### Maximum atomic spin moment and band gap across crystals of three elements

Below you'll find maximum atomic spin moment and band gap for 7 crystals of three elements. These are calculated values (HSE06, run in VASP 6.6.1). For the geometries, I used structures that had already been relaxed with r2SCAN, a different method. The mean atomic mass column comes straight from the formula, not from the calculations.

| crystal | structure | max. spin moment of an atom (μB) | band gap (eV) | mean atomic mass (u) |
|---|---|---|---|---|
| MnCdTe2 | Cm | 4.47 | 2.11 | 105.6 |
| TaCrN2 | P4/mmm | 3.16 | 0.00 | 65.2 |
| Ta2CuO6 | P4_2/mnm | 0.78 | 2.91 | 57.9 |
| TaFeO4 | P2_1/c | 4.26 | 2.51 | 50.1 |
| Ba2NiF6 | I4/mmm | 1.80 | 5.45 | 49.7 |
| ScMn3S4 | Pm-3m | 4.47 | 0.00 | 42.3 |
| Y3VO6 | P-62m | 1.81 | 2.39 | 41.4 |

With 1.80 μB and 1.81 μB, Ba2NiF6 and Y3VO6 are almost level in maximum atomic spin moment. Their band gap is another matter: 5.45 eV against 2.39 eV. Crystals with a larger maximum atomic spin moment mostly have a smaller band gap, though not in every case. MnCdTe2 doesn't fit that tendency. Its maximum atomic spin moment is larger than that of TaCrN2 (4.47 μB against 3.16 μB), yet its band gap is larger (2.11 eV against 0.00 eV).